**Crystals that contain silver: formation energy, elastic constant C13 and mean nearest-neighbour distance**

Listed below are 8 crystals that contain silver together with their formation energy, elastic constant C13 and mean nearest-neighbour distance. The values come from PET-OMat-S calculations performed in UPET.

| crystal | formation energy (eV/atom) | C13 (GPa) | mean nearest-neighbour distance (Å) |
|---|---|---|---|
| AgRu3 (I4/mmm) | 0.5484 | 185.00 | 2.7119 |
| CuAgRh (P3m1) | 0.1383 | 91.40 | 2.6572 |
| Ag3Rh (P-6m2) | 0.1281 | 70.20 | 2.8360 |
| Ti2Nb2Cu5Ag (P4mm) | 0.0384 | 100.12 | 2.6435 |
| InCuAg2 (I4/mmm) | 0.0187 | 73.50 | 2.8568 |
| Ag3Au3Sb2 (P-6m2) | 0.0090 | 85.19 | 2.9793 |
| LaCoAgGe2 (I-4m2) | -0.4148 | 68.76 | 2.6902 |
| K5AgS3 (P-62m) | -0.8246 | 0.80 | 2.9064 |

Of all entries, AgRu3 shows the highest elastic constant C13 (185.00 GPa). At the other end stands K5AgS3, with 0.80 GPa. The elastic constants C13 and formation energies broadly follow each other: where the elastic constant C13 is higher, the formation energy is mostly higher too. One departure concerns Ag3Au3Sb2 and Ag3Rh. The elastic constant C13 is 85.19 GPa for Ag3Au3Sb2 and 70.20 GPa for Ag3Rh, while the formation energy is 0.0090 eV/atom and 0.1281 eV/atom respectively, so the formation energy of Ag3Au3Sb2 is lower despite the higher elastic constant C13.